## Calculated work function and net spin moment per atom of films with (110) faces that contain platinum

Below, 11 films with (110) faces that contain platinum are listed together with their work function and net spin moment per atom. All values were obtained from calculations with PBEsol in SIESTA 5.4.2. The structures used had been relaxed beforehand with PBE.

```json
[
  {"crystal": "Ni3Pt2Si(110)", "crystal structure": "–", "film": "12 Å, Si at the surface", "work function (eV)": 4.41, "net moment per atom (μB)": 0.17},
  {"crystal": "Al2CoPtRu2(110)", "crystal structure": "P4mm", "film": "8.2 Å", "work function (eV)": 4.75, "net moment per atom (μB)": 0.36},
  {"crystal": "Ni3CuPt2(110)", "crystal structure": "–", "film": "12 Å, Cu at the surface", "work function (eV)": 4.60, "net moment per atom (μB)": 0.47},
  {"crystal": "NiPt(110)", "crystal structure": "–", "film": "12 Å, Pt at the surface", "work function (eV)": 5.26, "net moment per atom (μB)": 0.58},
  {"crystal": "CoCuAuPt(110)", "crystal structure": "Pmm2", "film": "4.4 Å", "work function (eV)": 5.18, "net moment per atom (μB)": 0.60},
  {"crystal": "FeNi3Pt2(110)", "crystal structure": "–", "film": "12 Å, Fe at the surface", "work function (eV)": 4.27, "net moment per atom (μB)": 1.00},
  {"crystal": "Co2PdPt(110)", "crystal structure": "Pmmm", "film": "4.4 Å", "work function (eV)": 5.10, "net moment per atom (μB)": 1.21},
  {"crystal": "MnPtSb(110)", "crystal structure": "half-Heusler", "film": "4.4 Å", "work function (eV)": 4.32, "net moment per atom (μB)": 1.40},
  {"crystal": "MnGaFePt(110)", "crystal structure": "F-43m", "film": "6.3 Å", "work function (eV)": 4.62, "net moment per atom (μB)": 1.57},
  {"crystal": "Fe2Co2NiPt(110)", "crystal structure": "P4/mmm", "film": "8.2 Å", "work function (eV)": 4.76, "net moment per atom (μB)": 1.72},
  {"crystal": "Fe3Pd2Pt(110)", "crystal structure": "P4/mmm", "film": "7.7 Å", "work function (eV)": 4.52, "net moment per atom (μB)": 1.73}
]
```

The largest net spin moment per atom in the table is found for Fe3Pd2Pt(110) (1.73 μB), the smallest for Ni3Pt2Si(110) (0.17 μB). No consistent connection is found here between net spin moment per atom and work function. A mean net spin moment per atom of 1.50 μB is found for the 4 crystals that contain iron. The others average 0.68 μB.